## Table of mean nearest-neighbour distance, minimum optical phonon frequency and maximum zone-centre phonon frequency without LO shift for crystals that contain iodine

I used GPAW with PBE to calculate the mean nearest-neighbour distance, minimum optical phonon frequency and maximum zone-centre phonon frequency without LO shift of 13 crystals that contain iodine. The table collects the results.

```
crystal    structure  mean nearest-neighbour distance (Å)  min. optical phonon at Γ (cm⁻¹)  max. phonon at Γ, no LO shift (cm⁻¹)
Na4IN          P-6m2                               2.7401                             -150                                 285.2
Mg4PI5         P-62m                               2.6876                             -132                                 374.9
LiCrAsI         P3m1                               2.6774                               81                                 313.2
CaMgAsI         Pmm2                               2.7577                               40                                 325.5
RbIO4          F-43m                               2.1183                              -95                                 800.6
Ba6SiGeI4       Fdd2                               3.3913                               26                                 212.0
BaI2            Pnma                               3.5524                               17                                  98.7
Ca4CSI2         C2/m                               2.7682                               60                                 418.9
Na4I3Cl        Pm-3m                               3.1845                              -75                                 140.0
KNaHI           P4mm                               2.6513                               38                                 760.5
KMnI3       P6_3/mmc                               3.1324                              -28                                 160.4
Cs2IF           R-3m                               3.3515                               38                                 128.7
LiGaAsI          R3m                               2.5792                               37                                 359.0
```

No crystal here has a mean nearest-neighbour distance above that of BaI2 (3.5524 Å) or below that of RbIO4 (2.1183 Å). Where the mean nearest-neighbour distance is larger, the maximum zone-centre phonon frequency without LO shift tends to be lower. The tendency does not hold for Ca4CSI2 and LiCrAsI. The mean nearest-neighbour distance of Ca4CSI2 is larger (2.7682 Å against 2.6774 Å), but its maximum zone-centre phonon frequency without LO shift (418.9 cm⁻¹) is higher than that of LiCrAsI (313.2 cm⁻¹). Compared with Na4I3Cl, Ba6SiGeI4 is also out of line. Its mean nearest-neighbour distance is larger (3.3913 Å against 3.1845 Å), whereas its maximum zone-centre phonon frequency without LO shift is higher (212.0 cm⁻¹ against 140.0 cm⁻¹). A similar mean nearest-neighbour distance does not mean a similar maximum zone-centre phonon frequency without LO shift here: Mg4PI5 (2.6876 Å) and KNaHI (2.6513 Å) have a maximum zone-centre phonon frequency without LO shift of 374.9 cm⁻¹ and 760.5 cm⁻¹.

Negative entries in the frequency column are imaginary frequencies written with a minus sign. They show that the structure as listed is not stable.